Degree of spin polarisation near the Fermi level and lattice parameter a computed for crystals of space group F-43m

Below you will find 7 crystals of space group F-43m, each with its degree of spin polarisation near the Fermi level and lattice parameter a as calculated in VASP with rVV10.

```json
[
  {"crystal": "BaCaRuBO6", "degree of spin polarisation (%)": 12.79, "a (Å)": 7.6025},
  {"crystal": "MnCoNiPb", "degree of spin polarisation (%)": 42.29, "a (Å)": 6.2039},
  {"crystal": "BaCaAlRuO6", "degree of spin polarisation (%)": 42.96, "a (Å)": 7.8397},
  {"crystal": "MnCoNiGe", "degree of spin polarisation (%)": 45.92, "a (Å)": 5.8194},
  {"crystal": "MnCoNiSn", "degree of spin polarisation (%)": 46.08, "a (Å)": 6.0689},
  {"crystal": "MnCoNiSi", "degree of spin polarisation (%)": 46.70, "a (Å)": 5.6863},
  {"crystal": "CoCu2Au", "degree of spin polarisation (%)": 78.63, "a (Å)": 6.0373}
]
```

There is a tendency for a larger lattice parameter a to go with a lower degree of spin polarisation near the Fermi level. It is a tendency, not a strict rule. The tendency does not hold for BaCaAlRuO6 and BaCaRuBO6. Although BaCaAlRuO6 has a larger lattice parameter a (7.8397 Å against 7.6025 Å), its degree of spin polarisation near the Fermi level (42.96 %) is higher than that of BaCaRuBO6 (12.79 %).